Computed values of the transverse speed of sound, Young's modulus and band gap are given for 8 crystals of three elements. We used PBEsol within Quantum ESPRESSO.

```
crystal	structure	transverse speed of sound (km/s)	Young's modulus (GPa)	band gap (eV)
ScAlAs2	P3m1	1.86	35.4	1.5
NaLiS	half-Heusler	2.75	35.5	3.0
YGa2N3	I-4m2	2.47	95.8	1.1
Ga2BP3	I-4m2	4.14	168.3	0.5
SiGe2C	P-4m2	3.97	182.8	0.0
Mg3CuO4	Pm-3m	4.87	265.0	0.0
Ti3CdC	Pm-3m	4.25	266.4	0.0
Ta2NbN3	P-6m2	4.38	603.2	0.0
```

Crystals with a higher Young's modulus tend to have a smaller band gap. The trend is not strict. NaLiS and ScAlAs2 run against this trend. NaLiS has the higher Young's modulus (35.5 GPa against 35.4 GPa). Yet its band gap is larger (3.0 eV against 1.5 eV).